Calculations with r2SCAN+rVV10 in VASP provided the densities of states near the Fermi level of 14 crystals that contain selenium, which are listed in the table below. All calculations start from structures relaxed beforehand with r2SCAN. The mean atomic mass in the table is not a calculated result but follows directly from the chemical formula.

```
crystal             mean atomic mass (u)  DOS within 0.2 eV of the Fermi level (states/eV per atom)
Sb2As2Te3Se3 (Pm)                 101.31                                                       0.12
Bi2Sb2Te3Se3 (Pm)                 128.12                                                       0.15
Na4SrSeC (P-6m2)                   38.65                                                       0.19
Ir3Pb2Se2 (R-3m)                  164.14                                                       0.27
Pt2Te3Se (Pm)                     141.99                                                       0.31
GaAgTeSe (Cm)                      96.04                                                       0.36
LaTiSeO2 (P4/mmm)                  59.55                                                       0.37
KCu4Se3 (P4/mmm)                   66.27                                                       0.38
CuGe4Te2Se3 (I4mm)                 84.62                                                       0.39
HgPb2Te2Se (I4mm)                 158.19                                                       0.40
Rh3Pb2Se2 (R-3m)                  125.87                                                       0.43
Pd4Se (P-42_1c)                   100.93                                                       0.45
CdCuSe2 (R3m)                      83.47                                                       0.57
In3Pb2Se2 (R-3m)                  130.97                                                       0.57
```

Sb2As2Te3Se3 and Pd4Se differ little in mean atomic mass (101.31 u and 100.93 u) but markedly in density of states near the Fermi level (0.12 states/eV per atom and 0.45 states/eV per atom). The values in the table reveal no clear connection between mean atomic mass and density of states near the Fermi level.